This table gives calculated band gaps for 7 crystals that contain sulfur. The calculations used PBEsol+SOC and were run in FLEUR. The crystal structures were relaxed beforehand with PBEsol. The mean atomic mass is not a calculated result but follows directly from the chemical formula.

| crystal | structure | band gap (eV) | mean atomic mass (u) |
|---|---|---|---|
| Na4SeS | P4/mmm | 2.1 | 33.83 |
| NaAuS | P6_3/mmc | 0.2 | 84.01 |
| Hg4TeSeS2 | Pmmm | 0.0 | 134.13 |
| Na2S | antifluorite | 2.4 | 26.01 |
| Na4SeS | Pmmn | 2.1 | 33.83 |
| Cd4TeSeS2 | Pmmm | 0.0 | 90.04 |
| Li2S | antifluorite | 3.2 | 15.31 |

Crystals with a higher mean atomic mass generally have a smaller band gap.